## Data for films with (010) faces that contain oxygen: ionisation energy, surface energy, band gap and electron affinity

Below are 17 films with (010) faces that contain oxygen with their ionisation energy, surface energy, band gap and electron affinity. All values are calculated, with PBEsol in VASP.

| crystal | crystal structure | film | ionisation energy (eV) | surface energy (J/m²) | band gap (eV) | electron affinity (eV) |
|---|---|---|---|---|---|---|
| TiGeO4(010) | Cmmm | 6.4 Å | 7.892 | 0.749 | 1.793 | 6.10 |
| ZnCdO2(010) | Cm | 8.5 Å | 5.909 | 0.867 | 0.776 | 5.13 |
| V2CdO6(010) | C2/m | 5.3 Å | 7.006 | 0.666 | 2.107 | 4.90 |
| TaVO5(010) | P2_1/m | 9.3 Å | 6.377 | 0.718 | 1.089 | 5.29 |
| GeSnO4(010) | P2_1/c | 9.3 Å | 8.094 | 1.130 | 1.723 | 6.37 |
| LaBO3(010) | Pnma | 7.6 Å | 6.326 | 1.329 | 3.527 | 2.80 |
| Ca2PbO4(010) | Pbam | 9.7 Å | 5.249 | 1.099 | 1.705 | 3.54 |
| Li5AlO4(010) | Pmmn | 6.4 Å | 4.868 | 1.037 | 3.186 | 1.68 |
| CaCdS2O8(010) | Amm2 | 6.9 Å | 7.615 | 0.225 | 3.856 | 3.76 |
| La2S2O(010) | Pnma | 6.1 Å | 4.872 | 0.911 | 2.015 | 2.86 |
| Al2O3(010) | Pbcn | 9.6 Å | 6.430 | 2.229 | 2.514 | 3.92 |
| NaHO(010) | P2_1/m | 5.1 Å | 4.229 | 0.504 | 2.520 | 1.71 |
| TaAlO4(010) | Pbcn | 11.3 Å | 7.119 | 1.346 | 3.322 | 3.80 |
| Na2SO4(010) | Fddd | 7.3 Å | 6.336 | 0.447 | 4.303 | 2.03 |
| MgZn2O3(010) | Imm2 | 14.5 Å | 6.194 | 1.073 | 1.569 | 4.63 |
| HfZn2SnO6(010) | P2_1/c | 5.4 Å | 6.342 | 1.166 | 1.670 | 4.67 |
| Si2CSO(010) | Cc | 12.3 Å | 6.099 | 1.091 | 1.990 | 4.11 |

Where the band gap is larger, the electron affinity tends to be smaller. One deviation concerns V2CdO6(010) and Ca2PbO4(010): with 2.107 eV against 1.705 eV, V2CdO6(010) has the larger band gap, yet its electron affinity, 4.90 eV, is larger than the 3.54 eV of Ca2PbO4(010). I split the table into the 3 crystals that contain zinc and the others. The mean band gap is 1.338 eV for the first group and 2.546 eV for the second. No crystal here has a band gap above that of Na2SO4(010) (4.303 eV) or below that of ZnCdO2(010) (0.776 eV).